# Computed density, mean nearest-neighbour distance and formation energy for crystals of space group Cmce

We calculated the density, mean nearest-neighbour distance and formation energy of 7 crystals of space group Cmce with r2SCAN in VASP. The table collects the results. Mean atomic masses are obtained from the formulas alone and are not results of the calculations.

| crystal | mean atomic mass (u) | density (g/cm³) | mean nearest-neighbour distance (Å) | formation energy (eV/atom) |
|---|---|---|---|---|
| SnBi | 163.8 | 9.144 | 3.1559 | 0.16 |
| Ag3AuSn4 | 124.4 | 8.940 | 2.8337 | 0.03 |
| AlIn3P4 | 61.9 | 5.143 | 2.5989 | -0.08 |
| PtGe2 | 113.4 | 10.778 | 2.5762 | -0.25 |
| WBi2O6 | 77.5 | 9.504 | 2.0486 | -1.84 |
| Ca2IrO4 | 48.1 | 6.268 | 2.0827 | -2.22 |
| Ca2OsO4 | 47.8 | 6.207 | 2.0804 | -2.29 |

- In the table, the largest mean nearest-neighbour distance belongs to SnBi (3.1559 Å) and the smallest mean nearest-neighbour distance to WBi2O6 (2.0486 Å).
- Crystals with a higher formation energy tend to have a larger mean nearest-neighbour distance.
- WBi2O6 runs against this tendency: its formation energy is higher than that of Ca2IrO4 (-1.84 eV/atom vs. -2.22 eV/atom), but its mean nearest-neighbour distance is smaller (2.0486 Å vs. 2.0827 Å).